Calculated longitudinal speed of sound and elastic constant C33 of crystals of space group P3m1 that contain antimony

The table below lists the longitudinal speed of sound and elastic constant C33 of 7 crystals of space group P3m1 that contain antimony, all calculated with PBEsol in VASP 6.6.1.

| crystal | longitudinal speed of sound (km/s) | C33 (GPa) |
|---|---|---|
| Ga2InSb3 | 3.8 | 86.91 |
| GaIn5Sb6 | 3.5 | 87.50 |
| In6Sb2AsP3 | 4.0 | 102.44 |
| Al6Sb3As2P | 5.3 | 126.12 |
| AlGa3SbAs3 | 4.6 | 137.15 |
| GaBSbP | 5.9 | 235.03 |
| B3BiSbAs | 5.5 | 248.45 |

The longitudinal speed of sound ranges from 3.5 km/s for GaIn5Sb6 up to 5.9 km/s for GaBSbP. The data suggest that the longitudinal speed of sound tends to increase with the elastic constant C33, even if not every crystal follows this. One exception concerns GaIn5Sb6 and Ga2InSb3. The elastic constant C33 is higher for GaIn5Sb6 (87.50 GPa) than for Ga2InSb3 (86.91 GPa), while the longitudinal speed of sound of GaIn5Sb6, at 3.5 km/s, is lower than that of Ga2InSb3, at 3.8 km/s. This type of calculation does not establish that every crystal listed can be made. Some of them exist only on paper.